For 13 crystals of three elements, bulk modulus and band gap were calculated with r2SCAN+rVV10 in the unnamed plane-wave code. The table sums up what came out. Mean atomic mass is listed for reference only. It comes from the formula, not from the calculations.

| crystal | structure | bulk modulus (GPa) | mean atomic mass (u) | band gap (eV) |
|---|---|---|---|---|
| CsCdCl3 | cubic perovskite | 38 | 70.33 | 2.51 |
| RbMnF3 | cubic perovskite | 76 | 39.48 | 2.29 |
| PbTiO3 | cubic perovskite | 198 | 60.61 | 1.90 |
| RbCaF3 | cubic perovskite | 58 | 36.51 | 7.43 |
| LiInTe2 | chalcopyrite | 28 | 94.24 | 1.93 |
| CsPbBr3 | cubic perovskite | 23 | 115.96 | 1.88 |
| KZnF3 | cubic perovskite | 88 | 32.29 | 4.62 |
| MgAl2O4 | spinel | 203 | 20.32 | 6.19 |
| CsPbF3 | cubic perovskite | 49 | 79.42 | 3.04 |
| KCdF3 | cubic perovskite | 69 | 41.70 | 3.78 |
| CuInS2 | chalcopyrite | 77 | 60.62 | 0.36 |
| RbCdF3 | cubic perovskite | 69 | 50.97 | 3.91 |
| MgO2H2 | P-3m1 | 54 | 11.66 | 5.25 |

Sorting by band gap mostly sorts by mean atomic mass in reverse: crystals with a larger band gap generally show a lower mean atomic mass. LiInTe2 goes against this: its band gap is larger than that of CuInS2 (1.93 eV against 0.36 eV), yet its mean atomic mass is higher (94.24 u against 60.62 u). Likewise, CsPbF3 has a larger band gap than PbTiO3 (3.04 eV against 1.90 eV), but a mean atomic mass that is higher (79.42 u against 60.61 u). The band gap hardly differs between PbTiO3 (1.90 eV) and CsPbBr3 (1.88 eV), while the mean atomic mass clearly does (60.61 u and 115.96 u).